For 6 crystals that contain tin, the table gives minimum direct gaps as calculated with revTPSS in VASP 6.6.1. All structures come from an earlier relaxation with LDA, a different method. Only the formula is needed for the mean atomic mass, so this column is not a calculated result.

```
crystal           mean atomic mass (u)  minimum direct gap (eV)
Si3SnO8 (P3m1)                    27.6                     3.58
SnSiO4 (C2)                       35.1                     3.39
Hf3SnO8 (Pmm2)                    65.2                     3.11
ZrTiSn2O6 (P4mm)                  47.3                     1.67
MgCdSn2O4 (Pm)                    54.8                     1.22
SiSn (R-3m)                       73.4                     0.57
```

Looking at the minimum direct gap alone, the range runs from 0.57 eV for SiSn to 3.58 eV for Si3SnO8. In most cases, the mean atomic mass is lower where the minimum direct gap is larger. Against the trend, the mean atomic mass of Hf3SnO8 (65.2 u) is higher than that of ZrTiSn2O6 (47.3 u), even though the minimum direct gap of Hf3SnO8 is larger, 3.11 eV against 1.67 eV.